### Calculated shear modulus, longitudinal speed of sound, Fermi velocity and density for crystals of two elements

The following table gives shear modulus, longitudinal speed of sound, Fermi velocity and density for 8 crystals of two elements, as calculated by SIESTA 5.4.2 at the PW91 level.

| crystal | structure | shear modulus (GPa) | longitudinal speed of sound (km/s) | mean Fermi velocity (×10⁵ m/s) | density (g/cm³) |
|---|---|---|---|---|---|
| AlIr | CsCl type | 93.1 | 5.2 | 4.34 | 13.18 |
| LaGa2 | P6/mmm | 51.2 | 4.6 | 4.71 | 6.35 |
| SrGa2 | P6/mmm | 31.1 | 4.2 | 5.25 | 4.75 |
| TaIr3 | Cu3Au type | 199.9 | 5.3 | 6.04 | 20.83 |
| LaO | rock salt | 66.7 | 5.4 | 7.03 | 7.43 |
| NbC | rock salt | 209.1 | 8.7 | 7.93 | 7.69 |
| PdSi | CsCl type | 20.3 | 4.6 | 8.47 | 7.62 |
| HfN | rock salt | 157.4 | 6.0 | 10.74 | 13.60 |

A higher longitudinal speed of sound mostly goes with a higher shear modulus. LaO and AlIr do not follow this tendency. The longitudinal speed of sound of LaO is higher (5.4 km/s vs. 5.2 km/s), yet its shear modulus is lower than that of AlIr (66.7 GPa vs. 93.1 GPa). Longitudinal speed of sound is almost equal for TaIr3 (5.3 km/s) and LaO (5.4 km/s), whereas shear modulus is 199.9 GPa and 66.7 GPa respectively.